The table lists the formation energy and degree of spin polarisation near the Fermi level of 6 crystals of four elements, calculated with PBE in GPAW 26.7.0.

| crystal | structure | formation energy (eV/atom) | degree of spin polarisation (%) |
|---|---|---|---|
| V3GeS4O | P-6m2 | -0.568 | 74.00 |
| LaCoTeO2 | Pmm2 | -1.606 | 61.09 |
| Fe2RuBiO6 | R3 | -1.025 | 89.69 |
| K2FeCoSe4 | C2 | -0.669 | 85.26 |
| Mn6GaPbC2 | P4/mmm | 0.036 | 44.55 |
| FeNiPdPt | Cmmm | -0.065 | 51.85 |

The formation energy is highest for Mn6GaPbC2 and lowest for LaCoTeO2, at 0.036 eV/atom and -1.606 eV/atom respectively. The table shows a broad inverse relation between degree of spin polarisation near the Fermi level and formation energy: a higher degree of spin polarisation near the Fermi level usually accompanies a lower formation energy. The trend does not hold for K2FeCoSe4 relative to LaCoTeO2: degree of spin polarisation near the Fermi level 85.26 % against 61.09 %, formation energy -0.669 eV/atom against -1.606 eV/atom. The crystal with the higher degree of spin polarisation near the Fermi level thus has the higher formation energy.